### Calculated longitudinal speed of sound, Debye temperature and mean nearest-neighbour distance for crystals of space group P6_3/mmc

For 7 crystals of space group P6_3/mmc, the longitudinal speed of sound, Debye temperature and mean nearest-neighbour distance were calculated with PET-OMat-S using UPET. The values are given below.

| crystal | longitudinal speed of sound (km/s) | elastic Debye temperature (K) | mean nearest-neighbour distance (Å) |
|---|---|---|---|
| MoN | 8.32 | 725.51 | 2.167 |
| AlMo4C3 | 6.90 | 560.97 | 2.211 |
| Cr3Sn | 5.30 | 372.59 | 2.465 |
| Nb2Co3Ni | 5.71 | 413.40 | 2.504 |
| TiRe2 | 4.81 | 252.73 | 2.695 |
| Sn | 3.32 | 184.19 | 2.879 |
| Na3Sb | 3.51 | 216.75 | 3.140 |

In terms of mean nearest-neighbour distance, Na3Sb comes out on top with 3.140 Å, and MoN at the bottom with 2.167 Å. A larger mean nearest-neighbour distance mostly goes together with a lower longitudinal speed of sound in this table. A counterexample is given by Nb2Co3Ni and Cr3Sn. Although Nb2Co3Ni has the larger mean nearest-neighbour distance (2.504 Å against 2.465 Å), a higher longitudinal speed of sound is obtained for it (5.71 km/s against 5.30 km/s).